## Calculated Fermi velocity, shear modulus and Poisson's ratio of crystals that contain mercury

Calculations with LDA in CP2K 2026.2 yield the Fermi velocity, shear modulus and Poisson's ratio of 9 crystals that contain mercury, which the table collects.

```json
[
  {"crystal": "HgSe", "structure": "NiAs type", "mean Fermi velocity (×10⁵ m/s)": 5.71, "shear modulus (GPa)": 3, "Poisson's ratio": 0.479},
  {"crystal": "HgO", "structure": "rock salt", "mean Fermi velocity (×10⁵ m/s)": 3.42, "shear modulus (GPa)": 11, "Poisson's ratio": 0.464},
  {"crystal": "LaTlHg2", "structure": "Heusler", "mean Fermi velocity (×10⁵ m/s)": 6.03, "shear modulus (GPa)": 14, "Poisson's ratio": 0.403},
  {"crystal": "Ag3Hg", "structure": "Cu3Au type", "mean Fermi velocity (×10⁵ m/s)": 13.35, "shear modulus (GPa)": 31, "Poisson's ratio": 0.387},
  {"crystal": "Hg2SeS", "structure": "R-3m", "mean Fermi velocity (×10⁵ m/s)": 6.11, "shear modulus (GPa)": 26, "Poisson's ratio": 0.359},
  {"crystal": "NiCu2Hg", "structure": "P4/mmm", "mean Fermi velocity (×10⁵ m/s)": 5.76, "shear modulus (GPa)": 61, "Poisson's ratio": 0.345},
  {"crystal": "Ti3Hg", "structure": "Cu3Au type", "mean Fermi velocity (×10⁵ m/s)": 2.33, "shear modulus (GPa)": 54, "Poisson's ratio": 0.330},
  {"crystal": "HgGeTeSe", "structure": "P4/mmm", "mean Fermi velocity (×10⁵ m/s)": 6.29, "shear modulus (GPa)": 29, "Poisson's ratio": 0.313},
  {"crystal": "MgHgTeSe", "structure": "P4/mmm", "mean Fermi velocity (×10⁵ m/s)": 7.75, "shear modulus (GPa)": 30, "Poisson's ratio": 0.299}
]
```

- With 0.479, HgSe has the highest Poisson's ratio of all, while the Poisson's ratio of MgHgTeSe, 0.299, is the lowest in the table.
- In most cases, where the Poisson's ratio is higher, the shear modulus is lower.
- The tendency does not hold for NiCu2Hg and MgHgTeSe. Although NiCu2Hg has a higher Poisson's ratio (0.345, compared with 0.299), its shear modulus is higher: 61 GPa against 30 GPa.
- Likewise, Ag3Hg has the higher Poisson's ratio when compared with HgGeTeSe (0.387 against 0.313), but the shear modulus of Ag3Hg, 31 GPa, is higher than that of HgGeTeSe, 29 GPa.